For 12 crystals of space group P3 that contain carbon, the formation energy and lattice parameter a were computed with PBE. The program used was VASP. The table summarises the results.

```
crystal,formation energy (eV/atom),a (Å)
TaSi5SnC5,0.3644,5.817
Si5SnPbC5,0.3485,5.814
ZrSi5SnC5,0.2936,5.825
Si5GeSnC5,0.1035,5.709
Ta3VCr2C6,0.0496,5.114
Ta3Cr2WC6,0.0462,5.179
TiTa3Cr2C6,0.0374,5.140
Ta3NbCr2C6,0.0228,5.193
TiWCN,-0.5530,5.153
Si2SnCO8,-1.9459,4.954
Si2GeCO8,-1.9786,4.811
TiSi2CO8,-2.3803,5.065
```

There is a general tendency for the formation energy to be higher where the lattice parameter a is larger. The trend does not hold for Ta3NbCr2C6 and Ta3VCr2C6. Although the lattice parameter a of Ta3NbCr2C6 is larger (5.193 Å compared with 5.114 Å), its formation energy of 0.0228 eV/atom is lower than the 0.0496 eV/atom of Ta3VCr2C6.